**Densities of states near the Fermi level across crystals of space group P2/m**

Calculations with LDA in GPAW supplied the densities of states near the Fermi level for the 11 crystals of space group P2/m listed here. The geometries were not optimised in these calculations but taken from an earlier relaxation with PBEsol. No calculation was needed for the mean atomic mass, which is fixed by the composition of each crystal.

```
crystal    DOS within 0.2 eV of the Fermi level (states/eV per atom)  mean atomic mass (u)
WMo3                                                            0.58                117.92
Co2RhIr                                                         1.64                103.25
MnCr3Te4                                                        0.74                 90.17
MnCr3Se4                                                        0.78                 65.85
Cu2AuSbO4                                                       0.50                 63.73
CoCu                                                            1.01                 61.24
Co5Ni                                                           1.12                 58.89
MnFe3                                                           1.16                 55.62
BaCaSi4                                                         0.23                 48.29
CrMoSi2S2                                                       0.76                 44.71
MnCr3S4                                                         0.97                 42.40
```

Of all the entries, Co2RhIr shows the highest density of states near the Fermi level and BaCaSi4 the lowest: 1.64 states/eV per atom against 0.23 states/eV per atom. No consistent connection between density of states near the Fermi level and mean atomic mass can be read from these values. Separating out the 3 crystals that contain cobalt gives an average density of states near the Fermi level of 1.26 states/eV per atom for this group and 0.71 states/eV per atom for all others. The density of states near the Fermi level decreases without interruption in the series MnCr3S4 0.97 states/eV per atom, MnCr3Se4 0.78 states/eV per atom, MnCr3Te4 0.74 states/eV per atom, in which one element descends through its group.